### Germanium-doped crystals and their substitution energy and distance to the site's neighbours

The table lists the substitution energy and distance to the site's neighbours of 7 germanium-doped crystals. All values were calculated with PET-OMat-S in UPET.

| crystal | crystal structure | defect | substitution energy (eV) | mean distance to neighbours (Å) |
|---|---|---|---|---|
| Cu2AgSn | Pmn2_1 | Ge-doped, cell of 32 atoms | 0.22 | 2.793 |
| GaCu2Bi | P-6m2 | Ge-doped, cell of 32 atoms | −0.23 | 2.504 |
| C | diamond | Ge-doped, cell of 54 atoms | 6.68 | 1.782 |
| TiMo3C2N2 | P-3m1 | Ge-doped, cell of 32 atoms | 3.37 | 2.371 |
| Al7As5P2 | R3m | Ge-doped, cell of 42 atoms | 1.79 | 2.456 |
| AlIn2Sb2As | P3m1 | Ge-doped, +2% biaxial strain in the (0001) plane, cell of 24 atoms | 0.51 | 2.671 |
| Ga2InBAs4 | Pm | Ge-doped, cell of 32 atoms | 0.87 | 2.582 |

Look at the distance to the site's neighbours and the substitution energy side by side. Where the distance to the site's neighbours is larger, the substitution energy is mostly lower. Ge-doped AlIn2Sb2As and Ge-doped GaCu2Bi do not fit the tendency. Ge-doped AlIn2Sb2As has a larger distance to the site's neighbours (2.671 Å, against 2.504 Å for Ge-doped GaCu2Bi). Its substitution energy is higher all the same (0.51 eV, against −0.23 eV). The range of the distance to the site's neighbours runs from 1.782 Å for Ge-doped C to 2.793 Å for Ge-doped Cu2AgSn.